Table of defect formation energy and maximum gap near the Fermi level, point defects in crystals that contain antimony

Calculated values of defect formation energy and maximum gap near the Fermi level follow for 7 point defects in crystals that contain antimony. Method: r2SCAN. Program: GPAW 26.7.0.

```
crystal      crystal structure                                                       defect  defect formation energy (eV)  max. gap near the Fermi level (eV)
AlGa5Sb6                  C222                   Ga vacancy (site 3 of 3), cell of 23 atoms                           2.6                                 0.4
Zn2BiSbO6                  R-3                          Zn-on-Sb antisite, cell of 40 atoms                           4.1                                 2.0
Al2In4SbAs5                 Cm           In-on-Al antisite (next to 4 As), cell of 36 atoms                           0.4                                 0.6
Al3SbAs2                  P3m1                            Al interstitial, cell of 25 atoms                           3.1                                 0.4
Al8SbAs7                    Pm                             H interstitial, cell of 33 atoms                           2.0                                 1.6
Al4GaSb2As3               Imm2  As-on-Al antisite (next to 2 As and 2 Sb), cell of 30 atoms                           2.2                                 0.7
InB4Sb4P                   I-4                                 Sb vacancy, cell of 29 atoms                           1.7                                 0.4
```

The Zn-on-Sb antisite in Zn2BiSbO6 has the highest defect formation energy in the table, at 4.1 eV. The In-on-Al antisite in Al2In4SbAs5 has the lowest, at 0.4 eV. No clear link between the defect formation energy and the maximum gap near the Fermi level appears in these results.

Note on defects: neutral charge, with atoms exchanged with the pure elements.